Point defects in crystals that contain hafnium: maximum gap near the Fermi level and maximum atomic spin moment

Below are maximum gap near the Fermi level and maximum atomic spin moment for 11 point defects in crystals that contain hafnium. Every value is a calculated result. The calculations used r2SCAN and were run in the unnamed code. Before these calculations, the structures had been relaxed with PBE.

| crystal | crystal structure | defect | max. gap near the Fermi level (eV) | max. spin moment of an atom (μB) |
|---|---|---|---|---|
| HfSiO4 | I4_1/amd | N-doped, cell of 36 atoms | 3.62 | 0.53 |
| ZrHf3O8 | P1 | P-doped, cell of 24 atoms | 1.66 | 0.39 |
| Hf2SiSnO8 | I-4m2 | Hf vacancy (4-fold site), cell of 47 atoms | 3.04 | 0.40 |
| Zr2HfTiO8 | Pm | Zr vacancy (site 1 of 2), cell of 23 atoms | 1.77 | 0.93 |
| HfZn2SnO6 | R3 | Ag-doped, cell of 40 atoms | 2.17 | 0.39 |
| HfGe5N8 | Pm | C-doped, cell of 28 atoms | 1.39 | 0.48 |
| HfTiO4 | C2/m | Hf vacancy, cell of 35 atoms | 2.38 | 0.41 |
| Zr4HfO10 | I4/m | Nb-doped, cell of 60 atoms | 2.49 | 0.57 |
| MgHfSi2O7 | C2 | Ga-doped, cell of 33 atoms | 5.26 | 0.15 |
| ZrHfSi2O8 | I-4 | Si vacancy (site 2 of 2), cell of 59 atoms | 3.25 | 0.72 |
| ZrHfSiGeO8 | I-4 | Nb-doped, cell of 48 atoms | 2.59 | 0.58 |

For Ga-doped MgHfSi2O7, the maximum gap near the Fermi level is 5.26 eV. No other crystal in the table reaches this value. At the other end, C-doped HfGe5N8 has the smallest maximum gap near the Fermi level, 1.39 eV. Knowing the maximum atomic spin moment of a crystal in this table says little about its maximum gap near the Fermi level. The 5 crystals that contain silicon have a mean maximum gap near the Fermi level of 3.55 eV. The other crystals have a mean maximum gap near the Fermi level of 1.98 eV.